SevenNet 0.13.0 was used to compute the elastic constant C11 and mean nearest-neighbour distance of 17 crystals of space group P4/mmm with SevenNet-l3i5. The table collects the results.

| crystal | C11 (GPa) | mean nearest-neighbour distance (Å) |
|---|---|---|
| AuPdSn4 | 71.5 | 2.8573 |
| Ti4Co5Pt | 181.4 | 2.5417 |
| Sr3Nb2SnO9 | 314.7 | 2.2163 |
| Cr6CoRuN2 | 452.9 | 2.0404 |
| Sc2ZnSi | 88.8 | 2.8398 |
| ScInN2 | 323.6 | 2.3023 |
| Sr5AlHg4 | 44.4 | 3.4663 |
| Ce2TiAlO6 | 316.6 | 2.0662 |
| Sr2Ni2O5 | 188.0 | 2.0145 |
| TaAl5CuW | 169.2 | 2.6724 |
| Co7Cu | 188.5 | 2.4747 |
| ScAlP2 | 150.2 | 2.5885 |
| AlCuRh2 | 318.3 | 2.5896 |
| TaNbC2 | 513.5 | 2.2461 |
| ZrNbPb2O6 | 226.4 | 2.2344 |
| Ni5SiAs | 238.3 | 2.4086 |
| Fe8Co7Pt | 100.1 | 2.4061 |

Sr5AlHg4 has the largest mean nearest-neighbour distance in the table, at 3.4663 Å. Sr2Ni2O5 has the smallest, at 2.0145 Å. The elastic constant C11 and the mean nearest-neighbour distance tend to move in opposite directions. Where the elastic constant C11 is higher, the mean nearest-neighbour distance is usually smaller. ScInN2 and Sr2Ni2O5 go against the trend. The elastic constant C11 is 323.6 GPa for ScInN2 and 188.0 GPa for Sr2Ni2O5. But the mean nearest-neighbour distance is 2.3023 Å for ScInN2 and 2.0145 Å for Sr2Ni2O5, so it is larger for ScInN2. AlCuRh2 and Fe8Co7Pt also go against the trend. AlCuRh2 has the higher elastic constant C11, 318.3 GPa against 100.1 GPa. Yet its mean nearest-neighbour distance is larger, at 2.5896 Å against 2.4061 Å.